Computed maximum atomic spin moment and maximum gap near the Fermi level for a set of point defects in crystals that contain oxygen

The table lists the maximum atomic spin moment and maximum gap near the Fermi level of 14 point defects in crystals that contain oxygen, calculated with PBEsol in GPAW.

```
crystal     crystal structure                                      defect  max. spin moment of an atom (μB)  max. gap near the Fermi level (eV)
MnGeO3                    R-3            H interstitial, cell of 41 atoms                               4.3                                 0.2
VOF                      R-3m                  Ti-doped, cell of 24 atoms                               1.9                                 0.5
Na3Cr3GeO8               P2/m  Cr vacancy (site 2 of 2), cell of 29 atoms                               2.6                                 0.8
Al2CoO4                spinel                  Mn-doped, cell of 28 atoms                               4.2                                 0.8
Zn4SiGeO8                P3m1                   N-doped, cell of 28 atoms                               0.2                                 1.5
GeO2                   P3_221                                     5.56% N                               0.3                                 1.6
Sn3PbO4                     –           Cu-doped, sheet, cell of 32 atoms                               0.6                                 1.6
MgZnO2                   P3m1                Mg vacancy, cell of 35 atoms                               0.2                                 1.8
NaSbO2                   C2/c                Sb vacancy, cell of 31 atoms                               0.1                                 2.0
ZrO2                   P2_1/c                  Bi-doped, cell of 48 atoms                               0.2                                 2.4
MgAl2O4                   R3m                  Hg-doped, cell of 28 atoms                               0.2                                 2.7
YScTa2O8                   P2           Sc interstitial, cell of 25 atoms                               0.2                                 3.2
ZnAl2O4                spinel                Zn vacancy, cell of 27 atoms                               0.3                                 3.9
Mg2SiO4                spinel                  Al-doped, cell of 28 atoms                               0.1                                 4.8
```

With 4.8 eV, Al-doped Mg2SiO4 showed the largest maximum gap near the Fermi level of all entries. At the other end, the maximum gap near the Fermi level of the H interstitial in MnGeO3 was 0.2 eV. The maximum atomic spin moment tended to be smaller where the maximum gap near the Fermi level was larger, with some exceptions. An exception was the Zn vacancy in ZnAl2O4, whose maximum gap near the Fermi level of 3.9 eV exceeded the 2.0 eV of the Sb vacancy in NaSbO2, while its maximum atomic spin moment of 0.3 μB was larger than the 0.1 μB of the Sb vacancy in NaSbO2. A mean maximum gap near the Fermi level of 3.1 eV was found for the 3 crystals that contain magnesium, against 1.7 eV for the others.